### Data set: films with (100) faces and their net spin moment per atom and density of states near the Fermi level

We consider 12 films with (100) faces. For each of them, net spin moment per atom and density of states near the Fermi level were calculated with LDA, using FLEUR. The crystal structures were relaxed beforehand with PBEsol.

| crystal | crystal structure | film | net moment per atom (μB) | DOS within 0.2 eV of the Fermi level (states/eV per atom) |
|---|---|---|---|---|
| MnAlGe(100) | P4/nmm | 9.6 Å | 0.700 | 0.6 |
| MnGaNi2(100) | I4/mmm | 7.5 Å | 0.985 | 0.8 |
| MnCoGe2(100) | C2/m | 5.5 Å | 0.836 | 0.8 |
| CoPd(100) | – | 8 Å, Pd at the surface | 1.102 | 1.1 |
| FeCo(100) | Cmmm | 8.3 Å | 2.148 | 1.1 |
| FeCo2Ni3(100) | C2/m | 8.0 Å | 1.317 | 1.2 |
| AlCo2Pt(100) | I4/mmm | 9.1 Å | 0.638 | 1.3 |
| Co3Pd2Ir(100) | – | 8 Å, Ir at the surface | 1.154 | 1.4 |
| EuRh2As2(100) | I4/mmm | 4.0 Å | 1.352 | 1.5 |
| CoNiCu(100) | C2/m | 6.1 Å | 0.714 | 1.5 |
| NiPdPt3(100) | – | 8 Å, Ni at the surface | 0.169 | 1.9 |
| SmRuSi(100) | P4/nmm | 4.2 Å | 1.927 | 5.1 |

The net spin moment per atom ranges from 0.169 μB for NiPdPt3(100) to 2.148 μB for FeCo(100). So FeCo(100) has the largest value, and NiPdPt3(100) has the smallest. Plotting the density of states near the Fermi level against the net spin moment per atom would give a scattered picture. In this table the two show no clear connection.